For 7 films that contain palladium, the mean nearest-neighbour distance and surface energy were calculated with MACE-MPA-0 in MACE 0.3.16. The results are listed in the table below.

| crystal | crystal structure | film | mean nearest-neighbour distance (Å) | surface energy (J/m²) |
|---|---|---|---|---|
| PdPb2(101) | I4/mcm | 4.5 Å | 2.8266 | 0.5 |
| AuPd(110) | CsCl type | 13.7 Å | 2.7998 | 1.1 |
| Pd2Pt(0001) | P-3m1 | 6.7 Å | 2.7905 | 1.4 |
| CaPd2Ge2(100) | I4/mmm | 8.7 Å | 2.6135 | 0.9 |
| MnCoPd2(110) | Pmmm | 4.4 Å | 2.5460 | 1.5 |
| NiPd(10-11) | R-3m | 9.3 Å | 2.4971 | 1.6 |
| Ni2Pd(101) | I4/mmm | 5.2 Å | 2.4634 | 1.9 |

The mean nearest-neighbour distance is largest for PdPb2(101) (2.8266 Å) and smallest for Ni2Pd(101) (2.4634 Å). With some exceptions, the crystals with higher surface energies are those with smaller mean nearest-neighbour distances. Compare AuPd(110) (surface energy 1.1 J/m², mean nearest-neighbour distance 2.7998 Å) with CaPd2Ge2(100) (surface energy 0.9 J/m², mean nearest-neighbour distance 2.6135 Å). The surface energy is higher for AuPd(110), but the mean nearest-neighbour distance is larger, contrary to the tendency.